# Crystals of two elements compared by band gap and formation energy

Listed are 6 crystals of two elements together with their band gap and formation energy. The values were calculated in VASP with HSE06. While the other quantities are calculated, the mean atomic mass is fixed by the chemical formula.

| crystal | band gap (eV) | mean atomic mass (u) | formation energy (eV/atom) |
|---|---|---|---|
| TeO2 (P2_12_12_1) | 4.2 | 53.20 | -1.01 |
| Pd3Sn (Fm-3m) | 0.0 | 109.49 | -0.65 |
| SiN (Pnnm) | 2.7 | 21.05 | -0.96 |
| MgS (P6_3mc) | 4.5 | 28.18 | -1.55 |
| CaO2 (C2/c) | 5.5 | 24.03 | -2.03 |
| AuSn (CsCl type) | 0.0 | 157.84 | 0.05 |

The highest formation energy in the table belongs to AuSn (0.05 eV/atom), the lowest to CaO2 (-2.03 eV/atom). Crystals with a higher formation energy tend, on the whole, to have a smaller band gap.